The table below lists the elastic constant C11 and transverse speed of sound of 6 crystals of space group Pm-3n, which we calculate with r2SCAN in VASP. The mean atomic mass is given by the formula and is not a calculated result.

```
crystal	C11 (GPa)	mean atomic mass (u)	transverse speed of sound (km/s)
Nb3Si	320.8	77	3.132
Nb3Sb	330.4	100	3.104
Ta3Sb	389.0	166	2.484
Nb3Pt	398.6	118	2.785
Ta3Au	419.7	185	2.130
PtW3	615.8	187	2.369
```

Crystals with a higher elastic constant C11 tend to have a higher mean atomic mass as well, though the relation is not strict. An exception is Nb3Pt: its elastic constant C11 of 398.6 GPa is higher than that of Ta3Sb (389.0 GPa), while its mean atomic mass of 118 u is lower than that of Ta3Sb (166 u). The elastic constant C11 ranges from 320.8 GPa for Nb3Si to 615.8 GPa for PtW3.